Calculated lattice parameter c and volume per atom for crystals of space group P3

Lattice parameter c and volume per atom were calculated for 8 crystals of space group P3 with SevenNet-l3i5+D3(BJ) in SevenNet 0.13.0 and are collected below.

```
crystal      c (Å)  volume per atom (Å³)
Li6Si2SnF18  4.592                10.492
Li6SiSn2F18  4.618                11.069
ZnI2O6       4.781                14.348
GaIn4BN6     5.436                13.019
AlGaIn4N6    5.564                14.024
ScGaIn4N6    5.610                14.723
YGaIn4N6     5.638                15.274
K4TaSbO6     6.470                17.073
```

K4TaSbO6 has the largest volume per atom in the table, 17.073 Å³. Li6Si2SnF18 has the smallest, 10.492 Å³. Crystals with a larger lattice parameter c mostly have a larger volume per atom as well. GaIn4BN6 vs ZnI2O6: the lattice parameter c of GaIn4BN6 is larger (5.436 Å vs 4.781 Å), its volume per atom smaller (13.019 Å³ vs 14.348 Å³). Contrary to the trend.